Crystals that contain germanium: densities of states near the Fermi level

We look at 10 crystals that contain germanium. Their densities of states near the Fermi level were calculated with PBE+D3(BJ). The code was GPAW 26.7.0. Geometry: relaxed with PBEsol before the calculations shown here. Unlike the other columns, the mean atomic mass is not computed. The formula gives it.

| crystal | structure | mean atomic mass (u) | DOS within 0.2 eV of the Fermi level (states/eV per atom) |
|---|---|---|---|
| Cs2HgGeCl6 | Amm2 | 75.17 | 0.04 |
| SnGeSiC | P3m1 | 57.86 | 0.05 |
| Ge3Sn | R3m | 84.15 | 0.06 |
| BeGeAs2 | P3m1 | 57.87 | 0.06 |
| Ge3Sn4Pb | Pm | 112.49 | 0.10 |
| GeSn2Pb | Pmm2 | 129.31 | 0.14 |
| GeSn2C | P3m1 | 80.52 | 0.16 |
| Li4HgGeO4 | C2/m | 36.50 | 0.16 |
| Si2GeC | P3m1 | 35.20 | 0.17 |
| CaZn2Ge2 | P4/nmm | 63.22 | 0.19 |

Is density of states near the Fermi level related to mean atomic mass in this table? Not in any clear way. CaZn2Ge2 has the highest density of states near the Fermi level, at 0.19 states/eV per atom. Cs2HgGeCl6 has the lowest, at 0.04 states/eV per atom. A caveat: calculations of this kind cannot tell us if every crystal here can be made. Some are known only on paper.